## Overview of the minimum direct gaps of crystals that contain lead

The table below lists the minimum direct gaps of 13 crystals that contain lead, which I calculated with HSE06@PBE in GPAW. Before these calculations, I relaxed all structures with PBE. The mean atomic mass follows from the formula alone and is not a result of the calculations.

```
crystal,structure,mean atomic mass (u),minimum direct gap (eV)
CaSn2PbO6,Amm2,58.1,3.62
Zr2SnPbO6,Pmm2,60.4,2.73
BaZr2PbO6,Amm2,62.3,5.10
SrSn2PbO6,P4mm,62.8,3.40
SrSn2PbO6,Pmm2,62.8,3.37
MgMoPb2O6,I4/m,63.1,3.63
Zn3WPb3Sb2O14,P321,63.9,3.74
PbSeO3,P2_1/m,66.8,3.90
CsNaPb2F6,R3,68.4,5.11
ZrPbS3,P4mm,78.9,2.87
LaTaPb2O6,R-3,83.0,4.04
K2PbAs2,Ibam,87.0,1.00
K2SnPbBr6,P4/mmm,88.4,1.62
```

Within this set, the mean atomic mass and the minimum direct gap vary without any evident connection. Separating the 9 crystals that contain oxygen from the rest gives mean minimum direct gaps of 3.73 eV and 2.65 eV, respectively.

The mean atomic mass of BaZr2PbO6 (62.3 u) is close to that of SrSn2PbO6 (Pmm2) (62.8 u), whereas the minimum direct gap is 5.10 eV for BaZr2PbO6 and 3.37 eV for SrSn2PbO6 (Pmm2). In this set, the minimum direct gap is largest for CsNaPb2F6 and smallest for K2PbAs2.